# Films that contain cadmium and their ionisation energy, minimum direct gap and electron affinity

We calculated the ionisation energy, minimum direct gap and electron affinity of 6 films that contain cadmium at the LDA level with CP2K. The values are listed in the table below. The structures employed here were taken from earlier relaxations performed with HSE06.

| crystal | crystal structure | film | ionisation energy (eV) | minimum direct gap (eV) | electron affinity (eV) |
|---|---|---|---|---|---|
| Zn4CdTeSe4(010) | Imm2 | 4.1 Å | 5.19 | 1.6 | 3.6 |
| Mg2CdSeS2(100) | Cmc2_1 | 6.2 Å | 6.11 | 2.5 | 3.6 |
| Zn2Cd3Te3S2(11-20) | R3m | 6.4 Å | 5.64 | 1.6 | 4.0 |
| Cd3Hg2SeS4(100) | I-4m2 | 4.2 Å | 5.68 | 1.5 | 4.2 |
| Cd2SiSnP4(100) | I-4 | 11.5 Å | 5.20 | 0.9 | 4.3 |
| Mg2ZnCdO4(11-20) | P3m1 | 6.7 Å | 5.87 | 1.5 | 4.4 |

Taking the 3 entries that contain selenium separately, we obtain a mean electron affinity of 3.8 eV, against 4.2 eV for the rest of the table. As a rule, though not in every case, the electron affinity is smaller for crystals whose minimum direct gap is larger. Mg2ZnCdO4(11-20) and Cd2SiSnP4(100) provide a counterexample. The minimum direct gap of Mg2ZnCdO4(11-20) is larger (1.5 eV against 0.9 eV), but the electron affinity of Mg2ZnCdO4(11-20) is larger (4.4 eV against 4.3 eV).